**Current results on densities of states at the Fermi level for crystals of three elements**

In this round I calculated densities of states at the Fermi level for 10 crystals of three elements using VASP with PBE, and I list the values here. The starting point was a set of structures relaxed earlier with PBEsol. The mean atomic mass column is taken from the formulas and not from any of the runs.

```
crystal,structure,mean atomic mass (u),DOS at the Fermi level (states/eV per atom)
LuAuSn,P6_3mc,164,0.15
PtIr3Sn4,R3,156,0.45
CuAuPd,P2/m,122,0.32
Ge2SnPb,P-4m2,118,0.10
Ga2HgSn,Cm,115,0.42
Zn2HgSn,Cm,113,0.33
ScTaRu2,Heusler,107,0.11
GeSn2C,R3m,81,0.18
Cs2CuCl4,I4/mmm,67,0.36
YZn2Si2,P-3m1,55,0.37
```

The density of states at the Fermi level ranges from 0.10 states/eV per atom for Ge2SnPb to 0.45 states/eV per atom for PtIr3Sn4. I see no clear relation between mean atomic mass and density of states at the Fermi level in this table.